Values for volumes per atom of 11 crystals of two elements come from PBE calculations run in the unnamed code. The mean atomic mass is not a computed result, it follows from the formula.

```
crystal,structure,volume per atom (Å³),mean atomic mass (u)
AlH3,P6/mmm,10.7,7.5
VI,rock salt,26.0,88.9
Pt3Se2,P4/mmm,22.8,148.6
Hf4O3,P-42m,16.9,108.9
WB5,P6/mmm,8.1,39.6
MgO,P6_222,10.9,20.2
Ti3O4,P6/mmm,13.8,29.7
Pd2Re,I4/mmm,15.0,133.0
MgH4,I-4m2,10.3,5.7
PbO,NiAs type,18.0,111.6
Zn2Ga,I4/mmm,16.7,66.8
```

Where the mean atomic mass is higher, the volume per atom is mostly larger as well. Pd2Re breaks the pattern relative to VI, with a higher mean atomic mass (133.0 u vs 88.9 u) but a smaller volume per atom (15.0 Å³ vs 26.0 Å³). VI has the largest volume per atom (26.0 Å³), WB5 the smallest (8.1 Å³).